### On the band gap and net spin moment per atom of crystals of space group Ibam

For 8 crystals of space group Ibam, the table gives the band gap and net spin moment per atom as calculated with PBE in VASP 6.6.1.

<table>
<tr><th>crystal</th><th>band gap (eV)</th><th>net moment per atom (μB)</th></tr>
<tr><td>Cs2MnS2</td><td>1.22</td><td>1.000</td></tr>
<tr><td>Li3FeN2</td><td>0.00</td><td>0.163</td></tr>
<tr><td>Rb2MnS2</td><td>1.11</td><td>1.000</td></tr>
<tr><td>Rb2MnTe2</td><td>0.97</td><td>1.000</td></tr>
<tr><td>Rb2MnSe2</td><td>1.13</td><td>1.000</td></tr>
<tr><td>K2MnTe2</td><td>0.85</td><td>1.000</td></tr>
<tr><td>Cs2CoS2</td><td>0.00</td><td>0.600</td></tr>
<tr><td>Lu2Ni3Si5</td><td>0.00</td><td>0.000</td></tr>
</table>

Along Rb2MnS2 1.11 eV, Rb2MnSe2 1.13 eV, Rb2MnTe2 0.97 eV, where a single element moves down its group, the band gap follows no steady direction. As a tendency, the net spin moment per atom is larger in those crystals whose band gap is larger. Taking the 5 crystals that contain manganese as a group, their mean band gap is 1.06 eV, against 0.00 eV for all others.